Lattice parameter a and density for a set of crystals of the WC type that contain titanium

Each row is one of 11 crystals of the WC type that contain titanium. The columns give the lattice parameter a and density. These were calculated in UPET 0.3.1 with PET-OMat-S.

```
crystal   a (Å)  density (g/cm³)
TiCu     2.7078             6.44
TiCo     2.8068             6.61
TiAl     2.8787             3.74
TiN      2.9080             5.21
MgTi     2.9111             3.14
TiAu     2.9976            11.62
TiC      3.0282             4.62
TiIn     3.0971             6.70
ZrTi     3.1019             5.63
TiS      3.2805             4.45
TiSe     3.4198             6.10
```

The largest value of the lattice parameter a is 3.4198 Å, for TiSe. The smallest is 2.7078 Å, for TiCu. There is no clear link between the density and the lattice parameter a here.